# Calculated mean nearest-neighbour distance and density of crystals of space group Pc

We calculate the mean nearest-neighbour distance and density of 10 crystals of space group Pc with PET-OMat-S, using UPET 0.3.1, and collect the results in the table below. The column for mean atomic mass comes from the formula alone.

| crystal | mean nearest-neighbour distance (Å) | mean atomic mass (u) | density (g/cm³) |
|---|---|---|---|
| Li2AlGaSe4 | 2.46 | 53.31 | 3.7 |
| TiVO4 | 1.90 | 27.13 | 4.3 |
| ZrVO4 | 1.94 | 34.36 | 5.1 |
| Ga3AlN4 | 1.93 | 36.52 | 5.3 |
| Ga3InN4 | 1.99 | 47.50 | 6.2 |
| ZrHfSe4 | 2.66 | 97.60 | 6.9 |
| La2ZnAg2Sn | 2.86 | 112.94 | 7.4 |
| HfVO4 | 1.94 | 48.90 | 7.4 |
| CoAuSe2C2 | 2.01 | 72.98 | 8.9 |
| Nb4Bi2SbAs | 2.73 | 123.28 | 9.5 |

As a rule, where the mean nearest-neighbour distance is larger, the mean atomic mass is higher too. Compare Li2AlGaSe4 with CoAuSe2C2: Li2AlGaSe4 has the larger mean nearest-neighbour distance, 2.46 Å against 2.01 Å, while its mean atomic mass of 53.31 u is lower than the 72.98 u of CoAuSe2C2. At the top of the range for mean nearest-neighbour distance stands La2ZnAg2Sn with 2.86 Å. At the bottom stands TiVO4 with 1.90 Å.